We report the defect formation energy, outward shift of the neighbours and maximum shift of a host atom of 14 point defects in crystals that contain tantalum, calculated at the r2SCAN level with VASP.

| crystal | crystal structure | defect | defect formation energy (eV) | mean outward shift of neighbours (Å) | max. shift of a host atom (Å) |
|---|---|---|---|---|---|
| YTaSi2O8 | I-4m2 | Si vacancy (site 1 of 2), cell of 35 atoms | 14.2 | 0.097 | 0.3 |
| TaRuSb | half-Heusler | Sb-on-Ru antisite, cell of 24 atoms | 8.2 | 0.155 | 0.2 |
| MgTaNbO6 | P4_2nm | O vacancy (site 2 of 3), cell of 35 atoms | 6.6 | 0.150 | 0.2 |
| Ta2NbSi6 | C222 | Nb vacancy, cell of 35 atoms | 4.0 | −0.087 | 0.2 |
| Ta2CoO6 | P4_2/mnm | Co-on-Ta antisite, cell of 36 atoms | 8.6 | 0.068 | 0.2 |
| Ta3NbSiC3 | Immm | Si vacancy, cell of 31 atoms | −3.2 | −0.118 | 0.2 |
| HfTaC2 | P4/mmm | C vacancy (next to 4 Hf and 2 Ta), cell of 31 atoms | 1.7 | 0.080 | 0.1 |
| TaNb2C3 | I4/mmm | C-on-Nb antisite, cell of 30 atoms | 7.6 | 0.035 | 0.1 |
| Zr3Ta3Al2C4 | P-3m1 | Ta vacancy (6-fold site), cell of 35 atoms | 7.1 | 0.110 | 0.1 |
| TaWMoN3 | R3 | Mo vacancy, cell of 23 atoms | −1.6 | 0.065 | 0.1 |
| KTaO3 | cubic perovskite | K vacancy, cell of 34 atoms | 4.9 | 0.028 | 0.0 |
| TaVN | P4/nmm | V-on-Ta antisite, cell of 24 atoms | 0.3 | −0.015 | 0.0 |
| TaWMoP3 | P3m1 | W-on-Ta antisite, cell of 24 atoms | 1.1 | −0.028 | 0.0 |
| TaNb2N3 | P-6m2 | Nb-on-Ta antisite, cell of 24 atoms | −0.1 | 0.011 | 0.0 |

Across the table, the defect formation energy spans from −3.2 eV in the Si vacancy in Ta3NbSiC3 up to 14.2 eV in the Si vacancy in YTaSi2O8. In broad terms, the outward shift of the neighbours tends to be larger where the defect formation energy is higher. The Nb vacancy in Ta2NbSi6 and the Mo vacancy in TaWMoN3 run counter to this tendency. The defect formation energy of the Nb vacancy in Ta2NbSi6 (4.0 eV) exceeds that of the Mo vacancy in TaWMoN3 (−1.6 eV), whereas the outward shift of the neighbours of the Nb vacancy in Ta2NbSi6 (−0.087 Å) is smaller than that of the Mo vacancy in TaWMoN3 (0.065 Å). Likewise, the Co-on-Ta antisite in Ta2CoO6 exceeds the O vacancy in MgTaNbO6 in defect formation energy, with a higher value of 8.6 eV against 6.6 eV, whilst its outward shift of the neighbours of 0.068 Å is smaller than the 0.150 Å obtained for the O vacancy in MgTaNbO6. Defect energies are given for neutral defects, taking the pure elements as the reservoirs for exchanged atoms.